Estimated Vickers hardness and lattice parameter a for a set of crystals of space group P3m1 that contain carbon

Here are the estimated Vickers hardness and lattice parameter a for 10 crystals of space group P3m1 that contain carbon. All values were calculated with PBEsol, using the unnamed code.

| crystal | estimated Vickers hardness (GPa) | a (Å) |
|---|---|---|
| Si4GeC | 7.7 | 3.60 |
| Si11C | 8.9 | 3.73 |
| Ge3Sn2C | 5.7 | 3.95 |
| Si7GeC8 | 27.3 | 3.10 |
| GeSn2C | 4.8 | 3.90 |
| Si7SnC8 | 24.5 | 3.14 |
| GeC | 23.0 | 3.22 |
| Si2Ge3C | 7.1 | 3.67 |
| Si3Ge2SnC2 | 9.3 | 3.59 |
| SiSnC2 | 17.7 | 3.31 |

Crystals with a higher estimated Vickers hardness mostly have a smaller lattice parameter a. This does not hold for Si11C and Si4GeC. Although Si11C has a higher estimated Vickers hardness, 8.9 GPa against 7.7 GPa, its lattice parameter a of 3.73 Å is larger than the 3.60 Å of Si4GeC.